The following table presents calculated values of the formation energy and elastic constant C33 for 16 crystals of space group I-4 that contain phosphorus. The calculations were performed in UPET with PET-OMat-S.

| crystal | formation energy (eV/atom) | C33 (GPa) |
|---|---|---|
| InGe2BiP4 | 0.14 | 25.1 |
| AgGe2BiP4 | 0.10 | 53.8 |
| NaGe2BiP4 | 0.02 | 33.5 |
| LiGe2BiP4 | -0.04 | 50.7 |
| CdCuGe2P4 | -0.06 | 94.0 |
| ZnSi2GeP4 | -0.07 | 50.8 |
| MgSi2GeP4 | -0.16 | 52.3 |
| SrCdSn2P4 | -0.25 | 37.7 |
| BeCdSi2P4 | -0.26 | 126.0 |
| Zn2SiSnP4 | -0.26 | 115.8 |
| Al5BiP4 | -0.44 | 110.6 |
| Al4SbAsP2 | -0.44 | 102.2 |
| Pd3P | -0.45 | 201.7 |
| AlGa4P5 | -0.46 | 122.8 |
| Al4GaP5 | -0.59 | 124.8 |
| Al5AsP4 | -0.60 | 121.4 |

In most cases, a higher formation energy is accompanied by a lower elastic constant C33. Compared with SrCdSn2P4, AgGe2BiP4 has the higher formation energy (0.10 eV/atom against -0.25 eV/atom) and nevertheless the higher elastic constant C33 (53.8 GPa against 37.7 GPa), contrary to the tendency.

A further exception is found for BeCdSi2P4 and Al5AsP4. Although BeCdSi2P4 has the higher formation energy (-0.26 eV/atom against -0.60 eV/atom), its elastic constant C33 of 126.0 GPa is higher than that of Al5AsP4, which is 121.4 GPa. A mean elastic constant C33 of 51.5 GPa is found for the 7 crystals that contain germanium, compared with 118.1 GPa for the rest of the table.